Calculated elastic constant C11 and mean nearest-neighbour distance of crystals with the Heusler structure

In this experiment the elastic constant C11 and mean nearest-neighbour distance of 16 crystals with the Heusler structure were computed with LDA, and GPAW 26.7.0 was used for all runs. The table collects the results.

```json
[
  {"crystal": "Li2AlAg", "C11 (GPa)": 61.74, "mean nearest-neighbour distance (Å)": 2.64},
  {"crystal": "Li2AgAu", "C11 (GPa)": 73.18, "mean nearest-neighbour distance (Å)": 2.63},
  {"crystal": "MgZnAg2", "C11 (GPa)": 115.88, "mean nearest-neighbour distance (Å)": 2.72},
  {"crystal": "HfInAg2", "C11 (GPa)": 146.80, "mean nearest-neighbour distance (Å)": 2.86},
  {"crystal": "Zn2AgAu", "C11 (GPa)": 156.11, "mean nearest-neighbour distance (Å)": 2.67},
  {"crystal": "ScPt2Sn", "C11 (GPa)": 166.64, "mean nearest-neighbour distance (Å)": 2.80},
  {"crystal": "TiGaAu2", "C11 (GPa)": 167.18, "mean nearest-neighbour distance (Å)": 2.75},
  {"crystal": "ScGaCu2", "C11 (GPa)": 167.75, "mean nearest-neighbour distance (Å)": 2.61},
  {"crystal": "ScAlCu2", "C11 (GPa)": 177.77, "mean nearest-neighbour distance (Å)": 2.62},
  {"crystal": "Al2AuPd", "C11 (GPa)": 188.49, "mean nearest-neighbour distance (Å)": 2.67},
  {"crystal": "HfZnCu2", "C11 (GPa)": 196.68, "mean nearest-neighbour distance (Å)": 2.61},
  {"crystal": "TiZnCu2", "C11 (GPa)": 199.08, "mean nearest-neighbour distance (Å)": 2.53},
  {"crystal": "TiNi2Sn", "C11 (GPa)": 211.38, "mean nearest-neighbour distance (Å)": 2.59},
  {"crystal": "VGaNi2", "C11 (GPa)": 229.87, "mean nearest-neighbour distance (Å)": 2.46},
  {"crystal": "MnCrGe2", "C11 (GPa)": 253.86, "mean nearest-neighbour distance (Å)": 2.52},
  {"crystal": "Ti2MnCr", "C11 (GPa)": 299.88, "mean nearest-neighbour distance (Å)": 2.54}
]
```

In the elastic constant C11 column, the top value is found for Ti2MnCr and the bottom value for Li2AlAg, 299.88 GPa and 61.74 GPa respectively. The elastic constant C11 and the mean nearest-neighbour distance move mostly in opposite directions: a higher elastic constant C11 usually goes with a smaller mean nearest-neighbour distance. ScPt2Sn and Li2AlAg go against this tendency: ScPt2Sn has the higher elastic constant C11 (166.64 GPa against 61.74 GPa), yet its mean nearest-neighbour distance is larger, 2.80 Å against 2.64 Å. Splitting the table into the 5 crystals that contain silver and the rest gives mean elastic constant C11 values of 110.74 GPa and 205.33 GPa.